This table holds calculated volume per atom and maximum atomic spin moment for 15 crystals of space group C2/c that contain oxygen. The method was PBE+U, run in VASP 6.6.1. The mean atomic mass is not a calculated result. It follows from the formula.

\begin{tabular}{lrrr}
\hline
crystal & volume per atom (Å³) & mean atomic mass (u) & max. spin moment of an atom (μB) \\
\hline
CaEu2O3 & 16.28 & 65.33 & 6.7 \\
Sr3MnSi2O8 & 13.68 & 35.85 & 4.6 \\
Na2MnO2 & 14.07 & 26.58 & 4.5 \\
MnCrCu2O4 & 11.56 & 37.25 & 4.5 \\
Na6Mn2FeO6 & 13.83 & 26.64 & 4.5 \\
MnAgW2O8 & 12.51 & 54.87 & 4.0 \\
VMnBi2O6 & 12.97 & 61.98 & 3.9 \\
NaMnSi2O6 & 11.07 & 23.01 & 3.9 \\
Ba3MnNiO6 & 15.32 & 56.51 & 3.9 \\
Mn2InCuO6 & 12.17 & 38.42 & 3.8 \\
VCrBi2O6 & 12.65 & 61.69 & 2.9 \\
K4Cr2O5 & 19.21 & 30.94 & 2.8 \\
Nb2Ni3O8 & 11.26 & 37.68 & 1.8 \\
Na3NiP2O8 & 11.87 & 22.69 & 1.8 \\
NaLiV2O6 & 14.39 & 22.78 & 0.0 \\
\hline
\end{tabular}

The maximum atomic spin moment and the volume per atom are not clearly related here. For K4Cr2O5, the volume per atom is 19.21 Å³. No other crystal here reaches that. At the other end stands NaMnSi2O6, with 11.07 Å³.